## Crystals that contain bismuth and their formation energy, volume per atom and bulk modulus

This table covers 13 crystals that contain bismuth. For each, it gives the formation energy, volume per atom and bulk modulus. We calculated them with SevenNet-l3i5 in SevenNet.

```
crystal              formation energy (eV/atom)  volume per atom (Å³)  bulk modulus (GPa)
Al2GaCd3Bi3Te3 (Cm)                     −0.2049                34.973               35.49
La4BiSb (Cmmm)                          −0.8405                33.770               50.81
AlGaBi2 (P3m1)                           0.0546                33.454               38.61
SrCaMg4Bi4 (P2/m)                       −0.5379                31.869               34.16
MnCoBi2Sb2 (Pm)                          0.0135                23.252               62.08
MnCoBiSb3 (Pm)                          −0.0454                22.478               65.47
FeBiCl (Pmn2_1)                         −0.0824                21.748               41.94
Bi8TeSe3O8 (C2/m)                       −0.9638                19.497               75.18
Ni6BiSb5 (R32)                          −0.2409                17.887              105.73
AuBiO3 (Ama2)                           −0.6871                15.481               60.25
NaAgBi2O6 (R3)                          −0.8800                15.182               59.91
Ca2TaBiO6 (P2_1/c)                      −2.4618                14.215              106.00
Al3BiO6 (Cm)                            −2.3711                12.164               97.70
```

Ca2TaBiO6 has the highest bulk modulus in the table, 106.00 GPa. SrCaMg4Bi4 has the lowest, 34.16 GPa. The volume per atom and the bulk modulus tend to move in opposite directions. A larger volume per atom usually goes with a lower bulk modulus. An exception is MnCoBiSb3. Its volume per atom of 22.478 Å³ is larger than the 15.182 Å³ of NaAgBi2O6. Its bulk modulus of 65.47 GPa is higher than the 59.91 GPa of NaAgBi2O6. The 5 crystals that contain oxygen have a mean bulk modulus of 79.81 GPa. The others have a mean of 54.29 GPa.